# Crystals that contain aluminium: elastic constant C11, elastic constant C12 and elastic constant C44

Data: elastic constant C11, elastic constant C12 and elastic constant C44 of 12 crystals that contain aluminium, each value calculated in UPET 0.3.1 with PET-MAD-S 1.6.

| crystal | structure | C11 (GPa) | C12 (GPa) | C44 (GPa) |
|---|---|---|---|---|
| TiAlRuW | F-43m | 183 | 191.22 | 84.2 |
| Nb3Al2WC2 | P3m1 | 336 | 102.45 | 146.8 |
| TaVAl6 | P4/mmm | 248 | 101.94 | 103.7 |
| AlCdS2F | P4/mmm | 173 | 99.28 | 32.5 |
| TiAl2Pt | P3m1 | 179 | 92.77 | 54.9 |
| AlPd3Pb2 | R-3m | 141 | 78.86 | 12.3 |
| AlB5P5N | P31m | 339 | 72.48 | 115.3 |
| TiAl5 | P-3m1 | 121 | 67.16 | 14.1 |
| Th2Al | I4/mcm | 84 | 50.13 | 27.7 |
| Al5GaSb6 | P31m | 93 | 36.19 | 22.2 |
| YAl3 | Cu3Au type | 139 | 34.96 | 64.9 |
| Ca4AlBi | P4mm | 38 | 21.00 | 20.9 |

In the table, Nb3Al2WC2 has the highest elastic constant C44, at 146.8 GPa, and AlPd3Pb2 has the lowest elastic constant C44, at 12.3 GPa. The elastic constant C44 and the elastic constant C11 tend to rise together. An exception: Th2Al, with a higher elastic constant C44 than AlPd3Pb2 (27.7 GPa against 12.3 GPa), has an elastic constant C11 of 84 GPa, which is lower than the 141 GPa of AlPd3Pb2. Another counterexample: the elastic constant C44 is higher for YAl3 (64.9 GPa) than for AlCdS2F (32.5 GPa), whereas the elastic constant C11 is lower for YAl3 (139 GPa) than for AlCdS2F (173 GPa).

Whether every crystal listed here can be made is not determined by these calculations, and some are known only as calculated structures.